## Calculated elastic constant C11 and bulk modulus for crystals of space group R-3m

Calculations with MACE-MPA-0 in MACE 0.3.16 supplied the elastic constant C11 and bulk modulus for the 16 crystals of space group R-3m listed here. Unlike the other columns, the mean atomic mass was not calculated but derived from each formula.

| crystal | C11 (GPa) | mean atomic mass (u) | bulk modulus (GPa) |
|---|---|---|---|
| Sc4AlN5 | 423.9 | 27.68 | 208.7 |
| LiAlO2 | 417.2 | 16.48 | 158.3 |
| Zr4NbN5 | 401.6 | 52.78 | 259.8 |
| CrMoN2 | 378.9 | 43.99 | 220.0 |
| FeCo6 | 311.3 | 58.49 | 169.9 |
| LiGaO2 | 306.9 | 27.17 | 125.1 |
| CoNi2RuSi8 | 214.4 | 41.84 | 168.1 |
| LiRhO2 | 205.9 | 35.46 | 118.8 |
| FeAu4 | 153.0 | 168.75 | 128.4 |
| Mg6ZnS7 | 133.8 | 31.12 | 71.9 |
| AuAsO2 | 112.9 | 75.97 | 88.8 |
| GaAuS2 | 94.1 | 82.70 | 76.3 |
| MoSn3S8 | 70.6 | 59.05 | 33.9 |
| MgPb6Se7 | 69.2 | 130.02 | 45.9 |
| CdPb6Se7 | 65.1 | 136.31 | 45.3 |
| SrCaCl4 | 54.3 | 44.92 | 39.5 |

Read row by row, the table suggests that the elastic constant C11 mostly follows the bulk modulus upward. One departure from the rule concerns Zr4NbN5 and Sc4AlN5. Although Zr4NbN5 has the higher bulk modulus (259.8 GPa, compared with 208.7 GPa), its elastic constant C11 of 401.6 GPa is lower than the 423.9 GPa of Sc4AlN5. Those 3 crystals that contain nitrogen average 401.5 GPa in elastic constant C11, while the remaining ones average 169.9 GPa. The highest elastic constant C11 in the table belongs to Sc4AlN5 (423.9 GPa), the lowest to SrCaCl4 (54.3 GPa).